We report the mean nearest-neighbour distance and Fermi velocity of 12 crystals of space group P4/mmm. Each value was calculated with PBEsol, as implemented in the unnamed code.

| crystal | mean nearest-neighbour distance (Å) | mean Fermi velocity (×10⁵ m/s) |
|---|---|---|
| AlCoAg2 | 2.67 | 3.11 |
| Al2CoIr | 2.50 | 4.17 |
| BaHfZn2 | 2.96 | 4.08 |
| Al2CoNi | 2.46 | 3.83 |
| CuPtTe2 | 2.73 | 8.59 |
| Ga2PN | 2.36 | 5.45 |
| MnAl2Ni | 2.49 | 3.50 |
| Hg2TeS | 2.87 | 6.99 |
| Ti3In | 2.80 | 1.93 |
| PtIr | 2.74 | 4.58 |
| Al2RhIr | 2.58 | 4.60 |
| NiPt2Sn | 2.76 | 2.35 |

The highest Fermi velocity in the set belongs to CuPtTe2, at 8.59 ×10⁵ m/s, while Ti3In has the lowest Fermi velocity, at 1.93 ×10⁵ m/s. No systematic trend connects the Fermi velocity with the mean nearest-neighbour distance in the table.